The following table holds 11 sheets that contain selenium together with their layer spacing, mean nearest-neighbour distance, interlayer binding energy and band gap, all calculated by me with PBE+D3(BJ) in VASP.

| crystal | form | layer spacing (Å) | mean nearest-neighbour distance (Å) | binding energy of the two layers (J/m²) | band gap (eV) |
|---|---|---|---|---|---|
| Sb2Te2Se | parallel, Te over Se | 10.852 | 2.95 | 0.24 | 0.344 |
| SnTeSe | turned 180°, Te over Sn | 6.236 | 2.83 | 0.39 | 0.000 |
| SbAsTeSe2 | parallel, Se over Se | 10.433 | 2.77 | 0.24 | 0.461 |
| ZrTeSe | turned 180°, Se over Se | 6.516 | 2.75 | 0.41 | 0.000 |
| WTeSe | turned 180°, Se over a hollow | 6.773 | 2.61 | 0.52 | 0.894 |
| GaIn2Se4 | parallel, Se over Se | 14.091 | 2.58 | 0.18 | 0.000 |
| InAuSe2 | turned 180°, Au over Au | 7.173 | 2.58 | 0.27 | 0.000 |
| ZnSnSe2 | turned 180°, Se over Se | 8.533 | 2.56 | 0.21 | 0.561 |
| Al2TeSe | parallel, Se over Al | 8.312 | 2.55 | 0.28 | 1.340 |
| WSeS | turned 180°, S over Se | 6.809 | 2.45 | 0.38 | 1.104 |
| PtSeS | parallel, S over Se | 6.073 | 2.44 | 0.28 | 0.888 |

I find the highest interlayer binding energy for WTeSe (0.52 J/m²) and the lowest for GaIn2Se4 (0.18 J/m²). Crystals with a larger layer spacing mostly have a lower interlayer binding energy.

One counterexample is WTeSe compared with PtSeS. Its layer spacing is larger (6.773 Å versus 6.073 Å), while its interlayer binding energy is higher (0.52 J/m² versus 0.28 J/m²). For WTeSe the layer spacing is 6.773 Å, for WSeS it is 6.809 Å, nearly the same value. The interlayer binding energy, in contrast, is 0.52 J/m² for WTeSe and 0.38 J/m² for WSeS.